**Calculated band gaps of crystals of space group Pa-3**

For 8 crystals of space group Pa-3, the band gaps below were computed with PBE using Quantum ESPRESSO 7.5. Structures: relaxed with PBEsol before these calculations. No calculation is needed for the mean atomic mass: the formula gives it.

\begin{tabular}{lrr}
\hline
crystal & band gap (eV) & mean atomic mass (u) \\
\hline
MgF2 & 7.043 & 20.77 \\
CdO2 & 1.374 & 48.14 \\
CdS2 & 1.186 & 58.84 \\
CdSe2 & 0.622 & 90.12 \\
FeS2 & 0.309 & 39.99 \\
MoSe2 & 0.000 & 84.63 \\
PdTe2 & 0.000 & 120.54 \\
FeSe2 & 0.000 & 71.26 \\
\hline
\end{tabular}

Where the mean atomic mass is higher, the band gap tends to be smaller. Compare CdS2 and FeS2: the mean atomic mass is 58.84 u against 39.99 u, so higher for CdS2, but the band gap of CdS2, 1.186 eV, is larger than the 0.309 eV of FeS2. The band gap drops steadily down the group: CdO2 1.374 eV, CdS2 1.186 eV, CdSe2 0.622 eV.

Measured band gaps are usually larger than those from PBE.